**Computed density of states near the Fermi level, volume per atom and density for a set of crystals with the cubic Laves structure that contain copper**

The following table gives the density of states near the Fermi level, volume per atom and density of 6 crystals with the cubic Laves structure that contain copper, as calculated in GPAW 26.7.0 with PBE. No calculation was needed for the mean atomic mass, since it follows from the formula.

| crystal | DOS within 0.2 eV of the Fermi level (states/eV per atom) | mean atomic mass (u) | volume per atom (Å³) | density (g/cm³) |
|---|---|---|---|---|
| TaCu2 | 1.8 | 102.68 | 13.9 | 12.27 |
| Hf2Cu | 0.9 | 140.18 | 21.0 | 11.11 |
| Zn2Cu | 0.2 | 64.77 | 14.1 | 7.63 |
| BeCu2 | 0.5 | 45.37 | 12.3 | 6.12 |
| MgCu2 | 0.4 | 50.47 | 14.7 | 5.72 |
| Be2Cu | 0.2 | 27.19 | 9.1 | 4.96 |

- At the upper end of the volume per atom values is Hf2Cu, with 21.0 Å³. At the lower end is Be2Cu, with 9.1 Å³.
- In most cases, a larger volume per atom goes together with a higher mean atomic mass.
- One exception: MgCu2 has a larger volume per atom than TaCu2 (14.7 Å³ against 13.9 Å³), while the mean atomic mass of MgCu2 is lower (50.47 u against 102.68 u).

With PBE, the calculated volumes are usually slightly too large. The densities are therefore slightly lower than measured.